## Longitudinal speed of sound and elastic constant C33 for a set of crystals of 5 elements

For 9 crystals of 5 elements, the longitudinal speed of sound and elastic constant C33 below were calculated with SevenNet-0+D3(BJ) in SevenNet.

| crystal | structure | longitudinal speed of sound (km/s) | C33 (GPa) |
|---|---|---|---|
| Y3ScAl4In4N12 | P3m1 | 6.6 | 327 |
| ZrHfTiGeO8 | I-4 | 6.5 | 318 |
| BaSr2MgGe2O8 | P-3m1 | 5.7 | 245 |
| ZnCdSiGeO6 | R3 | 6.2 | 211 |
| MgCdGeSnO6 | R3 | 6.1 | 197 |
| K2BaMgP2O8 | P-3m1 | 6.1 | 148 |
| Rb2BaMgP2O8 | P-3m1 | 5.2 | 140 |
| BaMgAg2P2O8 | P-3m1 | 5.1 | 131 |
| CsCdCO3F | P-6m2 | 4.1 | 80 |

Where the elastic constant C33 is higher, the longitudinal speed of sound tends to be higher as well. An exception: BaSr2MgGe2O8 has a higher elastic constant C33 than MgCdGeSnO6 (245 GPa against 197 GPa), and still its longitudinal speed of sound of 5.7 km/s is lower than that of MgCdGeSnO6, 6.1 km/s. The longitudinal speed of sound ranges from 4.1 km/s for CsCdCO3F to 6.6 km/s for Y3ScAl4In4N12. Split the table: 4 crystals contain germanium, with a mean longitudinal speed of sound of 6.1 km/s. The others average 5.4 km/s.